# Exercise: density, transverse speed of sound, elastic constant C12 and Poisson's ratio across crystals of three elements

In this exercise we work with 7 crystals of three elements, whose density, transverse speed of sound, elastic constant C12 and Poisson's ratio were computed at the PET-OMat-S level in UPET 0.3.1.

\begin{tabular}{lrrrrr}
\hline
crystal & structure & density (g/cm³) & transverse speed of sound (km/s) & C12 (GPa) & Poisson's ratio \\
\hline
Ag2SeS & R-3m & 6.905 & 1.7 & 63.4 & 0.389 \\
Ge3SnTe4 & R-3m & 6.180 & 2.1 & 16.8 & 0.236 \\
LiAlGe & P4/nmm & 3.203 & 2.5 & 26.3 & 0.285 \\
SrPd2O6 & P-31m & 5.117 & 2.5 & 89.4 & 0.334 \\
Zr6GaTe2 & P-62m & 7.330 & 2.5 & 85.2 & 0.311 \\
MnCo2Ni2 & R-3m & 8.888 & 3.3 & 75.1 & 0.202 \\
HfVN2 & P4/mmm & 10.157 & 3.6 & 198.4 & 0.265 \\
\hline
\end{tabular}

At the top of the range stands HfVN2, with an elastic constant C12 of 198.4 GPa. At the bottom stands Ge3SnTe4, with 16.8 GPa. Next, set transverse speed of sound against elastic constant C12. On the whole, the crystals with a higher transverse speed of sound are those with a higher elastic constant C12. Compare MnCo2Ni2 with SrPd2O6. With 3.3 km/s against 2.5 km/s, MnCo2Ni2 has the higher transverse speed of sound, and still its elastic constant C12 is lower: 75.1 GPa against 89.4 GPa.